For 12 point defects in crystals that contain sulfur, the distance to the site's neighbours and density of states near the Fermi level were calculated with rVV10 using the unnamed code, and the results are collected in the following table.

```
crystal    crystal structure                      defect  mean distance to neighbours (Å)  DOS within 0.4 eV of the Fermi level (states/eV per atom)
NbSbS4                 P-6m2                    11.1% Ge                             2.53                                                       0.59
TaS2                    R-3m  Sc-doped, cell of 24 atoms                             2.54                                                       0.42
NbS3                     P-1   W-doped, cell of 32 atoms                             2.56                                                       0.21
Cd2SeS                P4/nmm  As-doped, cell of 32 atoms                             2.84                                                       0.32
Sb2AsS2                 C2/m   C-doped, cell of 30 atoms                             2.11                                                       0.13
Hf3Te4S2                P3m1  As-doped, cell of 36 atoms                             2.65                                                       0.23
Hf2TeSeS2               P3m1  Zr-doped, cell of 24 atoms                             2.67                                                       0.22
NbSnSeS3                  Cm   N-doped, cell of 36 atoms                             1.84                                                       0.25
ZrPtTeS3                P3m1                    16.7% As                             2.52                                                       0.34
TiS2               CdI2 type  Br-doped, cell of 27 atoms                             2.72                                                       0.44
NbS2               CdI2 type  As-doped, cell of 27 atoms                             2.63                                                       0.55
VPt3S8                 P-3m1  Ta-doped, cell of 36 atoms                             2.49                                                       0.47
```

Of the crystals listed, NbSbS4 with 11.1% Ge has the highest density of states near the Fermi level (0.59 states/eV per atom), while the lowest density of states near the Fermi level belongs to C-doped Sb2AsS2 (0.13 states/eV per atom). Within this set, the density of states near the Fermi level of a crystal gives little indication of its distance to the site's neighbours.